Below are density of states near the Fermi level, work function and surface energy of 11 films that contain tin. All values were calculated with PBEsol using GPAW 26.7.0.

```
crystal        crystal structure    film  DOS within 0.2 eV of the Fermi level (states/eV per atom)  work function (eV)  surface energy (J/m²)
SrSnP(100)                P4/nmm   6.5 Å                                                      0.249               3.345                  0.734
Sc2Ni2Sn(100)             P4/mbm   7.0 Å                                                      0.713               3.513                  1.653
Li2AuSn(110)               F-43m   6.8 Å                                                      0.433               4.030                  0.846
LiMgSn(110)         half-Heusler  11.2 Å                                                      0.421               4.122                  0.351
CrSn2(0001)               P6_222   9.9 Å                                                      0.803               4.173                  0.595
IrSn4(001)                  Ccce  12.6 Å                                                      0.591               4.336                  1.085
CuSn4(110)                  Ccce   5.6 Å                                                      0.417               4.347                  0.485
Ni3Sn4(001)                 C2/m  15.0 Å                                                      0.557               4.393                  1.087
CuAg2Sn(010)              P2_1/m   4.6 Å                                                      0.516               4.515                  0.871
Rh2Sn(100)                  Pnma  11.0 Å                                                      0.971               4.543                  1.746
Rh2IrSn(100)              I4/mmm   4.0 Å                                                      1.157               4.605                  1.850
```

Crystals with a higher density of states near the Fermi level mostly have a higher surface energy as well. Compare CrSn2(0001) with Ni3Sn4(001): density of states near the Fermi level 0.803 states/eV per atom and 0.557 states/eV per atom, surface energy 0.595 J/m² and 1.087 J/m². Here the higher density of states near the Fermi level comes with the lower surface energy.